## Computed band gaps of crystals of space group P2/m

This page collects the band gaps of 8 crystals of space group P2/m, as calculated with PBE0@PBE in GPAW 26.7.0. Before these calculations, all structures had been relaxed using PBEsol. The column for mean atomic mass is derived from the formula alone and is not a calculated result.

| crystal | band gap (eV) | mean atomic mass (u) |
|---|---|---|
| BaSrP4O12 | 7.8 | 30 |
| BaSrAs4O12 | 5.9 | 40 |
| BaSrSb4O12 | 5.5 | 50 |
| HfSiGe2O8 | 4.5 | 40 |
| HfSi3O8 | 4.5 | 33 |
| HfSn3O8 | 4.1 | 55 |
| BaSrBi4O12 | 3.5 | 70 |
| Y2GaInN4 | 3.4 | 52 |

Of all the entries, BaSrP4O12 comes out with the largest band gap (7.8 eV) and Y2GaInN4 with the smallest band gap (3.4 eV). There is a general tendency here: where the band gap is larger, the mean atomic mass is usually lower. One exception is BaSrAs4O12 against HfSi3O8: BaSrAs4O12 has the larger band gap (5.9 eV against 4.5 eV), yet its mean atomic mass is higher, at 40 u compared with 33 u. The band gap decreases step by step along BaSrP4O12 7.8 eV, BaSrAs4O12 5.9 eV, BaSrSb4O12 5.5 eV, BaSrBi4O12 3.5 eV, in which one element is replaced by the one below it in the same group.